# Table of calculated band gap and ionisation energy for films with (110) faces

The table lists the calculated band gap and ionisation energy of 8 films with (110) faces. All values were obtained with HSE06@PBE in GPAW 26.7.0. The structures used here were obtained from a previous relaxation with PBE.

| crystal | crystal structure | film | band gap (eV) | ionisation energy (eV) |
|---|---|---|---|---|
| MgO(110) | zinc blende | 6.5 Å | 4.428 | 6.9 |
| CsTlBrCl(110) | P4mm | 3.4 Å | 4.121 | 5.9 |
| GeSiC2(110) | I-42d | 11.1 Å, H-capped | 2.947 | 5.4 |
| In2Se3(110) | Imm2 | 3.9 Å | 2.517 | 6.4 |
| CdS(110) | – | 15 Å, S at the surface | 2.250 | 6.6 |
| GaP(110) | – | 12 Å, P at the surface | 1.859 | 5.8 |
| GaInN2(110) | I-42d | 6.8 Å | 1.603 | 6.2 |
| Cs2SnI4Br2(110) | Imm2 | 20.6 Å | 1.400 | 6.4 |

When the crystals are compared by band gap, no consistent trend in the ionisation energy is observed. With 6.9 eV, MgO(110) has the highest ionisation energy of all crystals in the table, whereas the ionisation energy of GeSiC2(110) is lowest, at 5.4 eV.